**Crystals of space group R3m that contain sulfur compared by elastic constant C33 and shear modulus**

The table below lists the elastic constant C33 and shear modulus of 12 crystals of space group R3m that contain sulfur, calculated with PBE+D3(BJ) in VASP.

| crystal | C33 (GPa) | shear modulus (GPa) |
|---|---|---|
| WSeS | 62.59 | 47.2 |
| WTeS | 69.78 | 42.7 |
| MoTeS | 68.70 | 40.5 |
| TaS2 | 61.09 | 35.5 |
| NbSeS | 69.96 | 32.9 |
| ScBiTe2S | 70.16 | 28.1 |
| BiAsTe2S | 47.44 | 26.6 |
| Bi2Sb2Te3S3 | 45.76 | 23.9 |
| CeZrS2O2 | 52.58 | 21.3 |
| GaInSeS | 36.98 | 18.3 |
| InS | 35.57 | 17.2 |
| HfTeS | 39.25 | 12.1 |

No crystal here exceeds ScBiTe2S in elastic constant C33, and none falls below InS, whose value of 35.57 GPa compares with 70.16 GPa for ScBiTe2S. There is a broad tendency for the elastic constant C33 to follow the shear modulus, so that a higher shear modulus mostly comes with a higher elastic constant C33. Among the crystals that break the pattern are WSeS and ScBiTe2S, where a higher shear modulus for WSeS (47.2 GPa against 28.1 GPa) goes with a lower elastic constant C33 (62.59 GPa against 70.16 GPa). MoTeS is also an exception when set beside NbSeS, because its shear modulus of 40.5 GPa is higher than the 32.9 GPa of NbSeS while its elastic constant C33 of 68.70 GPa is lower than the 69.96 GPa of NbSeS.